### Data brief: effective electron mass and band gap of crystals that contain indium

The table lists the effective electron mass and band gap of 17 crystals that contain indium, calculated with GLLB-SC in GPAW 26.7.0. All structures were taken from prior relaxations with PBE.

```
crystal,electron mass (mₑ),band gap (eV)
Cs2KInF6 (Fm-3m),0.824,9.866
Sc3AlIn2N6 (C2/m),0.644,3.460
Al4InBN6 (P3m1),0.497,2.418
Al3InP4 (Cm),0.412,2.801
GaInCu2O4 (Pnnm),0.410,1.534
NaInO2 (R-3m),0.373,4.223
Al2InP3 (P3m1),0.372,2.394
Al3InN4 (Pm),0.272,3.457
Al2GaInP4 (Cm),0.268,2.193
Al2GaInN4 (Pm),0.237,2.834
AlGa6InP8 (Pm),0.171,2.254
ZnIn2Se4 (I-42m),0.144,1.763
Al3InAs4 (P-43m),0.137,2.142
Ga3InN4 (Cm),0.133,1.749
AlIn2P3 (P3m1),0.125,2.100
GaInN2 (Pmn2_1),0.094,1.018
Al2InSb3 (P3m1),0.063,1.133
```

A larger band gap tended to go with a larger effective electron mass. An exception appeared between AlGa6InP8 and GaInCu2O4. The band gap was 2.254 eV for AlGa6InP8 and 1.534 eV for GaInCu2O4, but the effective electron mass was 0.171 mₑ and 0.410 mₑ, so the effective electron mass of AlGa6InP8 was smaller.

The effective electron mass was largest for Cs2KInF6, with 0.824 mₑ, and smallest for Al2InSb3, with 0.063 mₑ. With an almost equal band gap, at 3.460 eV and 3.457 eV, Sc3AlIn2N6 and Al3InN4 still differed in the effective electron mass, at 0.644 mₑ and 0.272 mₑ.